Below you will find transverse speed of sound, volume per atom, Poisson's ratio and shear modulus of 11 crystals of space group Imm2 that contain antimony. The numbers come from PBEsol calculations run in the unnamed plane-wave code.

```
crystal,transverse speed of sound (km/s),volume per atom (Å³),Poisson's ratio,shear modulus (GPa)
Al5SbAs2P2,3.4,23.0,0.2748,38.7
Al5Sb3As2,2.8,26.5,0.2702,32.5
AlGaBSb3,2.6,24.9,0.2622,36.2
AlGa2Sb2As,2.6,26.6,0.2556,33.8
Al2Ga3Sb4As,2.5,27.5,0.2589,31.8
AlInBSb3,2.3,26.7,0.2951,28.0
In5Sb2P3,2.2,28.7,0.2914,26.5
Ga2InSb3,2.2,30.5,0.2678,26.4
In3SbAsP,2.2,29.2,0.2979,25.1
AlIn2Sb3,2.1,32.6,0.2833,23.3
In3Sb2P,2.1,31.3,0.2941,23.4
```

For volume per atom, the range runs from 23.0 Å³ for Al5SbAs2P2 up to 32.6 Å³ for AlIn2Sb3. In most cases a higher shear modulus goes along with a smaller volume per atom. The trend breaks for AlGa2Sb2As and Al5Sb3As2. With 33.8 GPa against 32.5 GPa, the shear modulus of AlGa2Sb2As is higher, while its volume per atom of 26.6 Å³ is larger than the 26.5 Å³ of Al5Sb3As2. The 6 crystals that contain indium have a mean volume per atom of 29.8 Å³, against 25.7 Å³ for the rest.

As usual with this kind of calculation, it is not clear that every crystal here can be made. Some exist only on paper.